For 8 bromine vacancies we calculated the maximum shift of a host atom and maximum gap near the Fermi level with PBEsol in the unnamed plane-wave code, and the table collects the results.

\begin{tabular}{lrrrr}
\hline
crystal & crystal structure & defect & max. shift of a host atom (Å) & max. gap near the Fermi level (eV) \\
\hline
TiPBr & – & Br vacancy, sheet, cell of 35 atoms & 0.219 & 1.0 \\
RbAuIBr2 & P-1 & Br vacancy (4-fold site), cell of 29 atoms & 3.391 & 1.0 \\
CuAgBr2 & P-4m2 & Br vacancy, cell of 31 atoms & 1.262 & 1.4 \\
CdSbS2Br & C2/m & Br vacancy, cell of 29 atoms & 0.309 & 1.5 \\
Cs3RbI2Br2 & R-3m & Br vacancy, cell of 31 atoms & 0.062 & 3.2 \\
CsCaBr3 & P6\_3/mmc & Br vacancy, cell of 29 atoms & 0.306 & 3.4 \\
K4Br3Cl & Im-3m & Br vacancy, cell of 31 atoms & 0.035 & 3.4 \\
Li6PBrO5 & F-43m & Br vacancy, cell of 51 atoms & 0.005 & 3.7 \\
\hline
\end{tabular}

For the Br vacancy in CdSbS2Br and the Br vacancy in CsCaBr3 the maximum shift of a host atom is almost equal, 0.309 Å versus 0.306 Å. The maximum gap near the Fermi level is not: 1.5 eV versus 3.4 eV. If you sort by maximum shift of a host atom, the maximum gap near the Fermi level tends to drop as you go along. It is a tendency, not a strict rule. One pair that breaks the pattern is the Br vacancy in CdSbS2Br and the Br vacancy in TiPBr. The maximum shift of a host atom of the Br vacancy in CdSbS2Br is 0.309 Å and that of the Br vacancy in TiPBr is 0.219 Å, yet the maximum gap near the Fermi level of the Br vacancy in CdSbS2Br, 1.5 eV, is larger than the 1.0 eV of the Br vacancy in TiPBr.